## Values of minimum optical phonon frequency and formation energy for crystals that contain gold

The table lists the minimum optical phonon frequency and formation energy of 8 crystals that contain gold, calculated with rev-vdW-DF2 in VASP 6.6.1.

```json
[
  {"crystal": "InAuPd2 (P4/mmm)", "min. optical phonon at Γ (cm⁻¹)": 95.78, "formation energy (eV/atom)": -0.43},
  {"crystal": "NaAuSe (P4/nmm)", "min. optical phonon at Γ (cm⁻¹)": -58.26, "formation energy (eV/atom)": -0.29},
  {"crystal": "AgAuS2 (C2/m)", "min. optical phonon at Γ (cm⁻¹)": 45.92, "formation energy (eV/atom)": -0.13},
  {"crystal": "InNi2Au (P4/mmm)", "min. optical phonon at Γ (cm⁻¹)": 95.47, "formation energy (eV/atom)": -0.12},
  {"crystal": "InAg2Au (P4/mmm)", "min. optical phonon at Γ (cm⁻¹)": 70.42, "formation energy (eV/atom)": -0.09},
  {"crystal": "InCu2Au (P4/mmm)", "min. optical phonon at Γ (cm⁻¹)": 49.23, "formation energy (eV/atom)": -0.04},
  {"crystal": "Au2C2SN2O (Pm)", "min. optical phonon at Γ (cm⁻¹)": 45.79, "formation energy (eV/atom)": 0.10},
  {"crystal": "AuO2 (R-3m)", "min. optical phonon at Γ (cm⁻¹)": 338.46, "formation energy (eV/atom)": 0.10}
]
```

At the extremes of minimum optical phonon frequency stand AuO2 with 338.46 cm⁻¹ and NaAuSe with −58.26 cm⁻¹. The formation energy does not follow the minimum optical phonon frequency in any clear way here. The minimum optical phonon frequency hardly separates InAuPd2 from InNi2Au, at 95.78 cm⁻¹ and 95.47 cm⁻¹, while the formation energy does, at −0.43 eV/atom and −0.12 eV/atom.

A negative entry in the table of phonon frequencies stands for an imaginary frequency and indicates that the structure is unstable in this form.